This table contains 8 crystals that contain rhenium. Their density, volume per atom and formation energy were computed with LDA in the unnamed code.

\begin{tabular}{lrrrr}
\hline
crystal & structure & density (g/cm³) & volume per atom (Å³) & formation energy (eV/atom) \\
\hline
ReMoO6 & P4/mnc & 5.99 & 13.100 & -2.11 \\
ReMoO6 & P4/mmm & 5.99 & 13.105 & -2.11 \\
ReMoO6 & P42\_12 & 6.05 & 12.965 & -2.10 \\
TiReS4 & P-6m2 & 5.85 & 17.128 & -0.92 \\
ReWS4 & P-6m2 & 8.21 & 16.787 & -0.74 \\
Re2TeSe2S & P3m1 & 9.84 & 19.407 & -0.12 \\
Fe3ReGe8 & C222 & 9.25 & 13.992 & -0.11 \\
CoRe3 & P6\_3/mmc & 19.50 & 13.146 & -0.10 \\
\hline
\end{tabular}

A general tendency is observed for the formation energy and the density to rise together. One departure is seen for TiReS4, whose formation energy of -0.92 eV/atom is higher than the -2.11 eV/atom of ReMoO6 (P4/mnc), while its density of 5.85 g/cm³ is lower than the 5.99 g/cm³ of ReMoO6 (P4/mnc). Crystals that contain molybdenum, 3 in number, average 6.01 g/cm³ in density, while the remaining crystals average 10.53 g/cm³.